Here is what I got for 11 films that contain nitrogen. The table lists their work function, surface energy and density of states near the Fermi level, all calculated with LDA in CP2K.

```
crystal           crystal structure    film  work function (eV)  surface energy (J/m²)  DOS within 0.2 eV of the Fermi level (states/eV per atom)
VMoN2(10-10)                  P-3m1   4.9 Å                 5.1                   2.66                                                        0.6
V2CN(110)                    P4/mmm   8.3 Å                 4.5                   1.65                                                        0.8
VN(11-20)                   WC type   8.1 Å                 4.5                   4.02                                                        0.6
TiMo3C2N2(11-20)              P-3m1   4.3 Å                 4.3                   3.62                                                        0.6
Ti2N(001)                  I4_1/amd   8.7 Å                 3.8                   2.36                                                        0.5
Ti4CN(100)                    I-4m2   8.3 Å                 3.6                   2.23                                                        0.6
ZrTiN(100)                   Pmn2_1   4.8 Å                 3.6                   2.67                                                        1.0
TiN(110)                  rock salt   6.0 Å                 3.6                   3.38                                                        0.5
Ti5VN6(100)                    C2/m  12.6 Å                 3.3                   1.57                                                        0.4
ScTiN2(010)                    Pmmn   8.8 Å                 3.0                   1.54                                                        0.2
ZrN(001)                  rock salt  11.5 Å                 2.7                   1.79                                                        0.3
```

Of all the entries, VMoN2(10-10) comes out with the largest work function (5.1 eV), while the smallest work function belongs to ZrN(001) (2.7 eV). I see a tendency for a larger work function to come with a higher density of states near the Fermi level, with a few entries that don't follow it. I'd point to VMoN2(10-10) and ZrTiN(100) as one exception. The work function is 5.1 eV for VMoN2(10-10) and 3.6 eV for ZrTiN(100), while the density of states near the Fermi level is 0.6 states/eV per atom for VMoN2(10-10) and 1.0 states/eV per atom for ZrTiN(100), so the density of states near the Fermi level of VMoN2(10-10) is lower despite its larger work function. A further case is Ti2N(001) against Ti4CN(100). Although Ti2N(001) has the larger work function (3.8 eV vs. 3.6 eV), the density of states near the Fermi level of Ti2N(001) is lower than that of Ti4CN(100), 0.5 states/eV per atom vs. 0.6 states/eV per atom. Averaged over the 4 crystals that contain vanadium, the work function is 4.3 eV. For the rest it is 3.5 eV.